# Young's modulus, elastic constant C11, elastic constant C44 and minimum optical phonon frequency of crystals that contain aluminium

For 16 crystals that contain aluminium, the Young's modulus, elastic constant C11, elastic constant C44 and minimum optical phonon frequency were obtained from MACE-MPA-0 calculations carried out with MACE, and the results are collected in the following table.

| crystal | Young's modulus (GPa) | C11 (GPa) | C44 (GPa) | min. optical phonon at Γ (cm⁻¹) |
|---|---|---|---|---|
| Al4SbAs3 (P-43m) | 80 | 94 | 43.22 | 87.0 |
| Al4Ga (I4/mmm) | 57 | 111 | 18.50 | 66.4 |
| Al3B2Sb2As3 (R3m) | 83 | 117 | 28.61 | 44.5 |
| AlInP2 (P-4m2) | 103 | 151 | 52.15 | 110.1 |
| Al8SbP7 (R3m) | 104 | 151 | 35.67 | 41.1 |
| Ti4AlInP2 (P-6m2) | 141 | 160 | 89.84 | 80.8 |
| Th2AlAu3 (P-6m2) | 92 | 184 | 33.97 | -28.8 |
| AlGa3PN3 (P3m1) | 164 | 199 | 57.91 | 78.7 |
| VAlN2 (P-4m2) | 115 | 214 | 48.58 | 182.8 |
| Al4CuRu (P4/mmm) | 163 | 227 | 53.58 | 113.0 |
| Al5CoNi4 (P4/m) | 199 | 276 | 119.40 | 125.9 |
| Al3FeCo4 (P4/mmm) | 268 | 279 | 137.22 | 166.2 |
| Mn3AlIr4 (Im-3m) | 225 | 292 | 158.10 | 84.7 |
| AlInFe2Co4 (R-3m) | 214 | 337 | 74.10 | 119.9 |
| Sc3AlGaN5 (R3m) | 309 | 413 | 109.94 | 95.5 |
| ScAlO3 (cubic perovskite) | 314 | 421 | 108.60 | -249.2 |

A higher Young's modulus is usually accompanied by a higher elastic constant C11 in this table. Not every pair follows the trend. Al8SbP7, whose Young's modulus is higher than that of Th2AlAu3 (104 GPa versus 92 GPa), has an elastic constant C11 of 151 GPa, which is lower than the 184 GPa found for Th2AlAu3. By the usual convention, the table reports imaginary phonon frequencies as negative values, so any negative entry marks the structure as unstable in this form.